## Computed density of states near the Fermi level and mean nearest-neighbour distance across crystals of space group R-3m

Using VASP with rSCAN, the density of states near the Fermi level and mean nearest-neighbour distance were calculated for 8 crystals of space group R-3m, and the table below gives the values. Derived from the formula alone, the mean atomic mass is not a calculated result.

```
crystal     mean atomic mass (u)  DOS within 0.2 eV of the Fermi level (states/eV per atom)  mean nearest-neighbour distance (Å)
CrB3                          21                                                        0.2                                1.824
Ti2CN                         30                                                        0.3                                2.124
Nb5C2N3                       53                                                        0.4                                2.197
Zr2Hf2TiN5                    66                                                        0.4                                2.230
Zr2Hf3N5                      79                                                        0.3                                2.253
Zr2CN                         52                                                        0.3                                2.298
W2Mo3                        131                                                        0.7                                2.704
Ba2N                          96                                                        0.5                                2.751
```

The density of states near the Fermi level spans from 0.2 states/eV per atom for CrB3 up to 0.7 states/eV per atom for W2Mo3. A tendency can be seen for the density of states near the Fermi level to be higher in crystals whose mean atomic mass is higher. Against this trend, Zr2Hf3N5 has a higher mean atomic mass than Nb5C2N3 (79 u and 53 u), but a density of states near the Fermi level that is lower, 0.3 states/eV per atom as opposed to 0.4 states/eV per atom.